Calculated formation energy, density and volume per atom for crystals of three elements

This table gathers calculated formation energy, density and volume per atom for 15 crystals of three elements. The calculations were done in the unnamed code with PBEsol. We list the mean atomic mass for reference. It is worked out from the formula, not from the calculations.

```
crystal            formation energy (eV/atom)  density (g/cm³)  volume per atom (Å³)  mean atomic mass (u)
Ir2SiGe (Heusler)                     -0.1289           14.611                13.784                   121
Ti3In3Ir2 (P-62m)                     -0.5450           10.471                17.296                   109
InAg2Sn (P2/m)                         0.0156            9.049                20.612                   112
BaMn2Pb2 (I4/mmm)                      0.0729            8.421                26.091                   132
Si3Sn4Pb9 (P3m1)                       0.3290            7.199                34.943                   151
Zr3C2N (P6_322)                       -1.1227            6.950                12.412                    52
Sn4TeO7 (Pmm2)                        -1.3221            6.521                15.160                    60
ZrSnO4 (Cmmm)                         -2.5855            6.067                12.496                    46
Ga6Sb5N (Cm)                           0.0036            5.762                25.005                    87
In2SbAs (Pmn2_1)                      -0.1203            5.657                31.285                   107
CrAgS2 (R3m)                          -0.4821            5.334                17.432                    56
LuNbS4 (I4_1/a)                       -1.2087            5.159                21.250                    66
Li2NdSm (Heusler)                      0.1774            4.570                28.024                    77
SrCa4O5 (C2/m)                        -2.9794            3.835                14.200                    33
AlSiP3 (Pnma)                         -0.3468            2.813                17.473                    30
```

Crystals with a higher formation energy mostly have a larger volume per atom as well. The tendency does not hold everywhere. Compare Ir2SiGe and LuNbS4: the formation energy is -0.1289 eV/atom for Ir2SiGe and -1.2087 eV/atom for LuNbS4, while the volume per atom is 13.784 Å³ for Ir2SiGe and 21.250 Å³ for LuNbS4, so the volume per atom of Ir2SiGe is smaller. Of the crystals in the table, Si3Sn4Pb9 has the largest volume per atom, at 34.943 Å³, and Zr3C2N has the smallest volume per atom, at 12.412 Å³. Among the crystals that contain oxygen, 3 in all, the mean volume per atom is 13.952 Å³, while the remaining crystals average 22.134 Å³.